The table lists the band gap, density and mean nearest-neighbour distance of 15 crystals that contain gallium, calculated with HSE06+D3 in VASP. The mean atomic mass is not a calculated result. It follows from the chemical formula.

| crystal | structure | band gap (eV) | density (g/cm³) | mean atomic mass (u) | mean nearest-neighbour distance (Å) |
|---|---|---|---|---|---|
| Ga8Se5S3 | P3m1 | 2.06 | 4.5 | 65.6 | 2.41 |
| Ga4Se3S | Pm | 2.10 | 4.7 | 68.5 | 2.41 |
| GaTe | R-3m | 0.90 | 5.3 | 98.7 | 2.55 |
| GaSe | R-3m | 1.76 | 4.9 | 74.3 | 2.45 |
| Ga7InTe3Se5 | P3m1 | 1.01 | 5.2 | 86.3 | 2.52 |
| Ga2SnI6 | R3 | 2.67 | 4.4 | 113.3 | 2.63 |
| GaBN2 | P-6m2 | 2.77 | 3.4 | 27.1 | 1.68 |
| MgGa2Se4 | R-3m | 1.32 | 4.7 | 68.5 | 2.41 |
| Ga2Se5 | C2/m | 1.97 | 4.9 | 76.3 | 2.42 |
| Ga2Bi2Te3S3 | Pm | 0.49 | 6.4 | 103.6 | 2.63 |
| AlGa3Te10 | P1 | 0.97 | 5.5 | 108.0 | 2.65 |
| AlGaTe5 | Cm | 1.12 | 5.3 | 105.0 | 2.65 |
| Ga2Te5 | C2/m | 0.86 | 5.7 | 111.1 | 2.66 |
| Ga4Se3S | Cm | 2.11 | 4.7 | 68.5 | 2.41 |
| GaInS3 | Cmc2_1 | 2.91 | 4.1 | 56.1 | 2.33 |

Most crystals with a larger band gap show a lower density. Compare Ga2Se5 and MgGa2Se4. The band gap is 1.97 eV for Ga2Se5 and 1.32 eV for MgGa2Se4, and the density is 4.9 g/cm³ for Ga2Se5 and 4.7 g/cm³ for MgGa2Se4. The crystal with the larger band gap thus has the higher density, against the tendency. The band gap ranges from 0.49 eV for Ga2Bi2Te3S3 to 2.91 eV for GaInS3.